### Calculated values of density and volume per atom, crystals that contain rhodium

For 6 crystals that contain rhodium, the density and volume per atom were calculated with revPBE in VASP 6.6.1. The results are given below. Unlike the other columns, the mean atomic mass follows from the formula alone.

```
crystal    structure  mean atomic mass (u)  density (g/cm³)  volume per atom (Å³)
RhH      zinc blende                    52             9.56                  9.02
RhO2        fluorite                    45             7.45                 10.03
CeRh3B2       P6/mmm                    78             9.57                 13.61
NbRh          P4/mmm                    98            10.15                 16.01
AgRh         WC type                   105            10.86                 16.12
LaRhGe3         I4mm                    92             7.43                 20.55
```

In general, a higher mean atomic mass goes with a larger volume per atom in this table. Compare RhH and RhO2: the mean atomic mass is 52 u for RhH and 45 u for RhO2, so RhH has the higher mean atomic mass. Its volume per atom is nevertheless smaller, at 9.02 Å³ against 10.03 Å³. The largest and smallest values of volume per atom are found for LaRhGe3 (20.55 Å³) and RhH (9.02 Å³) respectively.